Films with (010) faces: density of states near the Fermi level and work function

For 11 films with (010) faces I have put together the density of states near the Fermi level and work function below. None of these numbers are measured. They come from PBEsol calculations run in SIESTA 5.4.2. The structures were not relaxed with the same method. That step had been done with r2SCAN beforehand.

```
crystal           crystal structure    film  DOS within 0.2 eV of the Fermi level (states/eV per atom)  work function (eV)
Sc6As2S(010)                   C2/m   5.6 Å                                                      1.236                2.84
Ti3MoN2(010)                   Imm2   8.3 Å                                                      0.873                3.10
YSc5N6(010)                    Cmmm  13.6 Å                                                      0.021                3.62
Zr3Ru2MoSi3(010)               Amm2  17.7 Å                                                      0.532                3.67
CoNiSi2(010)                 Pmc2_1  11.5 Å                                                      0.493                3.97
Ni3Sn3Bi(010)                    Cm   4.1 Å                                                      0.704                4.21
W3MoSi8(010)                   Cmmm  11.7 Å                                                      0.424                4.42
TaAsO(010)                   P2_1/c   8.4 Å                                                      0.293                4.53
Cu2Pt(010)                   P2_1/m   4.1 Å                                                      0.667                4.64
NiPdSi2(010)                 Pmn2_1  10.7 Å                                                      0.326                4.68
PtRu5(010)                     Pmmn   6.4 Å                                                      1.206                5.14
```

In this table the work function and the density of states near the Fermi level show no clear relation to each other. Of the crystals in the table, Sc6As2S(010) has the highest density of states near the Fermi level (1.236 states/eV per atom) and YSc5N6(010) the lowest density of states near the Fermi level (0.021 states/eV per atom).